**Computed minimum optical phonon frequency and product of resistivity and mean free path: crystals that contain gallium**

The table lists minimum optical phonon frequency and product of resistivity and mean free path for 13 crystals that contain gallium, calculated with PBEsol in the unnamed code.

```
crystal,structure,min. optical phonon at Γ (cm⁻¹),resistivity × mean free path (×10⁻¹⁶ Ω m²)
LiGaSb,P6_3/mmc,42.61,17.87
YTiGa,P4/nmm,95.54,16.65
Hf2GaC,R-3m,117.82,16.54
CaGaO,P4/nmm,-151.62,15.66
YGa2,P6/mmm,35.12,14.31
SrAl2Ga2,P-3m1,95.72,14.18
TiGa2Ag,P3m1,38.67,12.83
Ta3GaRu2,P4/mmm,64.82,12.06
Ga4CuIr,I422,90.59,10.62
AlGaAu,half-Heusler,159.35,10.05
Ga2Cu3Ag,P3m1,41.07,8.12
GaInAg2,P4/mmm,61.30,8.09
Zn3Ga2,R-3m,55.36,6.82
```

The minimum optical phonon frequency does not follow the product of resistivity and mean free path in any clear way here. Of all crystals here, LiGaSb has the largest product of resistivity and mean free path and Zn3Ga2 the smallest.

Imaginary phonon frequencies appear in the table with a minus sign. Their presence means the structure cannot be stable in this form.